Calculated minimum direct gap and electron affinity of sheets that contain iodine

Using PBEsol+D3(BJ) as implemented in GPAW, the minimum direct gap and electron affinity were computed for 7 sheets that contain iodine. The table summarizes these values. All structures had first been relaxed using PBE+D3(BJ), and these calculations start from the relaxed geometries.

| crystal | form | minimum direct gap (eV) | electron affinity (eV) |
|---|---|---|---|
| Li4I2O | 3 layers | 4.55 | 1.761 |
| CdI2 | 3 layers | 2.57 | 3.770 |
| BiI3 | 2 layers | 2.38 | 3.766 |
| PbI2 | 2 layers | 2.37 | 3.929 |
| LiIO4 | 2 layers | 2.17 | 6.157 |
| SbAsI6 | 2 layers | 2.01 | 3.808 |
| MgHgI4 | 2 layers | 1.77 | 4.397 |

In general, the electron affinity is smaller where the minimum direct gap is larger, with some exceptions. The comparison of CdI2 with BiI3 runs against this pattern. Although CdI2 has a larger minimum direct gap (2.57 eV versus 2.38 eV), its electron affinity of 3.770 eV is larger than that of BiI3 (3.766 eV).